Calculated Debye temperature, elastic constant C44 and band gap of crystals that contain oxygen

We computed the Debye temperature, elastic constant C44 and band gap of 19 crystals that contain oxygen with AM05 in VASP 6.6.1. The values are listed below. The mean atomic mass in the table is not a result of the calculations. It follows directly from the chemical formula.

| crystal | structure | mean atomic mass (u) | elastic Debye temperature (K) | C44 (GPa) | band gap (eV) |
|---|---|---|---|---|---|
| BaZrO3 | cubic perovskite | 55.3 | 533.7 | 87.0 | 3.12 |
| Rb2O | antifluorite | 62.3 | 167.2 | 3.5 | 1.54 |
| La3SnO | Pm-3m | 110.3 | 262.2 | 36.0 | 0.00 |
| La3ZrO | Pm-3m | 104.8 | 245.8 | 37.0 | 0.00 |
| ZnO | zinc blende | 40.7 | 392.8 | 65.8 | 0.69 |
| GaInCu2O4 | P-3m1 | 47.0 | 381.4 | 23.2 | 0.49 |
| Sr2TiPbO6 | P4/mmm | 52.6 | 494.1 | 65.8 | 0.47 |
| HfGeO4 | I-4m2 | 52.5 | 426.9 | 45.8 | 2.98 |
| ScGaCu2O4 | P-3m1 | 38.2 | 449.6 | 23.5 | 1.08 |
| BaSnO3 | cubic perovskite | 60.8 | 503.4 | 96.0 | 0.67 |
| SrPbO3 | cubic perovskite | 68.6 | 391.2 | 45.4 | 0.00 |
| SiO2 | P3_221 | 20.0 | 559.8 | 52.3 | 5.82 |
| SrMgO2 | P4/mmm | 36.0 | 563.5 | 72.5 | 1.87 |
| Sr2SiO4 | I4/mmm | 38.2 | 570.8 | 73.9 | 4.21 |
| Be4Se3O | P-43m | 36.1 | 534.7 | 81.7 | 1.51 |
| LaO | rock salt | 77.5 | 389.9 | 53.5 | 0.00 |
| Be4Te3O | P-43m | 54.4 | 383.1 | 61.4 | 0.00 |
| K2O | antifluorite | 31.4 | 278.8 | 7.8 | 1.94 |
| BaTiO3 | cubic perovskite | 46.6 | 611.7 | 125.2 | 1.69 |

Looking down the table, one sees that the elastic constant C44 mostly follows the Debye temperature: crystals with a higher Debye temperature usually have a higher elastic constant C44. ScGaCu2O4 is an exception to this trend: its Debye temperature is higher than that of Be4Te3O (449.6 K against 383.1 K), yet its elastic constant C44 is lower (23.5 GPa against 61.4 GPa). The comparison of SrMgO2 with BaSnO3 gives a further counterexample. The Debye temperature is higher for SrMgO2 (563.5 K) than for BaSnO3 (503.4 K), while the elastic constant C44 is lower for SrMgO2 (72.5 GPa) than for BaSnO3 (96.0 GPa). The Debye temperature ranges from 167.2 K for Rb2O to 611.7 K for BaTiO3. If the table is split into the 3 crystals that contain lanthanum and the others, the mean Debye temperature is 299.3 K for the first group and 452.7 K for the second.